# Distance to the site's neighbours and change in volume per atom across point defects in crystals that contain silicon

This covers 14 point defects in crystals that contain silicon. The distance to the site's neighbours and change in volume per atom in the table were all obtained from PET-OMat-S calculations in UPET.

```
crystal,crystal structure,defect,mean distance to neighbours (Å),change in volume (%)
MgSiO3,C2/m,16.7% Al,1.772,0.88
CoPdSi,P-62m,"Al-doped, cell of 27 atoms",2.441,0.86
PdPtSi2,Pmc2_1,"6.25% As, +2.4% biaxial strain in the (010) plane",2.695,0.55
Si4PbC5,R3m,"Ga-doped, cell of 40 atoms",2.048,1.00
Si4Ge7Sn,P3m1,"B-doped, cell of 36 atoms",2.208,-2.42
Ta5Si3,P6_3/mcm,"Sc-doped, cell of 32 atoms",2.661,0.44
CoSi2,fluorite,"In-doped, cell of 48 atoms",2.668,3.75
SiC,R3m,"As-doped, cell of 40 atoms",2.190,3.73
TaMnSi,P-62m,"Ga-doped, cell of 27 atoms",2.504,0.80
Si3N4,P6_3/m,5.56% Al,1.845,1.08
Si5Ge,Pmma,"B-doped, cell of 48 atoms",2.112,-1.71
Si2Sn,I-4m2,25% As,2.465,3.70
TiSi5C6,P3m1,5.56% B,2.037,0.85
Si11Ge,Cm,"P-doped, cell of 36 atoms",2.356,-0.63
```

The largest change in volume per atom here belongs to In-doped CoSi2, at 3.75 %. The smallest change in volume per atom belongs to B-doped Si4Ge7Sn, at -2.42 %. The distance to the site's neighbours and the change in volume per atom don't appear to be related in any obvious way here. Averaged over the 3 crystals that contain germanium, the change in volume per atom is -1.59 %, compared with 1.60 % for the others.